# Table of ionisation energy, electron affinity and band gap for films that contain gallium

Below are 13 films that contain gallium. For each one, VASP calculations at the r2SCAN+rVV10 level give the ionisation energy, electron affinity and band gap shown. A separate PBE relaxation fixed the crystal structures before this step.

| crystal | crystal structure | film | ionisation energy (eV) | electron affinity (eV) | band gap (eV) |
|---|---|---|---|---|---|
| GaAlN2(11-20) | P3m1 | 9.5 Å | 6.07 | 3.459 | 2.607 |
| AlGa2N3(11-20) | P3m1 | 8.0 Å | 5.85 | 3.901 | 1.946 |
| GaN(10-10) | wurtzite | 11.2 Å | 5.92 | 4.166 | 1.756 |
| Al5Ga3In2N10(11-20) | – | 8 Å, In at the surface | 5.36 | 3.804 | 1.561 |
| Ga2SbP(11-20) | – | 8 Å, Sb at the surface | 5.22 | 3.737 | 1.479 |
| GaInSb2(11-20) | P3m1 | 9.1 Å | 4.99 | 3.882 | 1.109 |
| Al3GaSb3As(11-20) | R3m | 8.6 Å | 5.13 | 4.093 | 1.041 |
| AlGa2Sb2As(010) | Imm2 | 8.6 Å | 4.92 | 3.967 | 0.951 |
| Ga5Sb3As2(11-20) | R3m | 8.5 Å | 4.93 | 3.998 | 0.935 |
| Ga3SbP2(010) | Imm2 | 18.2 Å | 4.76 | 4.081 | 0.682 |
| GaAlSb2(11-20) | P3m1 | 6.6 Å | 5.22 | 4.581 | 0.642 |
| Ga3SbAs2(010) | Imm2 | 18.8 Å | 4.81 | 4.186 | 0.628 |
| Sc4Al3Ga2N9(10-10) | – | 8 Å, Ga at the surface | 5.46 | 5.215 | 0.241 |

Of all entries, Sc4Al3Ga2N9(10-10) shows the largest electron affinity (5.215 eV) and GaAlN2(11-20) the smallest (3.459 eV). Sort the table by electron affinity, and the band gap mostly decreases along it. Compare GaN(10-10) and AlGa2Sb2As(010): the electron affinity is 4.166 eV for GaN(10-10) and 3.967 eV for AlGa2Sb2As(010), while the band gap is 1.756 eV and 0.951 eV. So GaN(10-10) has the larger electron affinity but a larger band gap. You find a further exception in AlGa2N3(11-20) and Ga2SbP(11-20). Although AlGa2N3(11-20) has the larger electron affinity, 3.901 eV compared with 3.737 eV for Ga2SbP(11-20), its band gap of 1.946 eV is larger than the 1.479 eV of Ga2SbP(11-20). A similar electron affinity does not guarantee a similar band gap: AlGa2N3(11-20) and AlGa2Sb2As(010) have 3.901 eV and 3.967 eV, but 1.946 eV and 0.951 eV.